## How gallium-doped crystals compare in substitution energy, change in volume per atom and maximum gap near the Fermi level

For 10 gallium-doped crystals, we calculate the substitution energy, change in volume per atom and maximum gap near the Fermi level with PBE, running the calculations in the unnamed plane-wave code, and collect the results in the table below.

| crystal | crystal structure | defect | substitution energy (eV) | change in volume (%) | max. gap near the Fermi level (eV) |
|---|---|---|---|---|---|
| SiGeO4 | Cmmm | Ga-doped, cell of 48 atoms | 3.9 | 1.8 | 2.61 |
| SiC | P6_3mc | Ga-doped, cell of 32 atoms | 2.5 | 1.2 | 1.95 |
| Mg2SnO4 | Imma | Ga-doped, cell of 28 atoms | 1.6 | -1.9 | 2.63 |
| Mg3ZnO4 | P2/m | Ga-doped, cell of 32 atoms | 1.2 | 1.6 | 2.21 |
| MgZnSe2 | R3m | Ga-doped, cell of 28 atoms | 1.1 | 1.7 | 1.18 |
| Mg3Zn2O5 | Immm | Ga-doped, cell of 50 atoms | 1.0 | 1.1 | 2.32 |
| SiGe2Sn3C6 | Cm | Ga-doped, cell of 36 atoms | 0.6 | 0.1 | 1.28 |
| MgGeP2 | Pna2_1 | Ga-doped, cell of 32 atoms | 0.3 | 0.1 | 1.33 |
| In6AsP5 | C222 | Ga-doped, cell of 24 atoms | -0.2 | -1.9 | 0.30 |
| Mg2ZnCdO4 | Cm | Ga-doped, cell of 32 atoms | -0.6 | -1.0 | 0.99 |

No crystal here has a substitution energy above that of Ga-doped SiGeO4, 3.9 eV, and none falls below that of Ga-doped Mg2ZnCdO4, -0.6 eV. Crystals with a higher substitution energy mostly have a larger maximum gap near the Fermi level as well. The trend does not hold for Ga-doped SiC and Ga-doped Mg3Zn2O5. The substitution energy of Ga-doped SiC (2.5 eV) exceeds that of Ga-doped Mg3Zn2O5 (1.0 eV), while the maximum gap near the Fermi level of Ga-doped SiC (1.95 eV) is smaller than the 2.32 eV of Ga-doped Mg3Zn2O5. The 3 crystals that contain silicon have a mean substitution energy of 2.3 eV, while the others average 0.6 eV.

The defects are neutral, and their energies refer to atoms exchanged with the pure elements.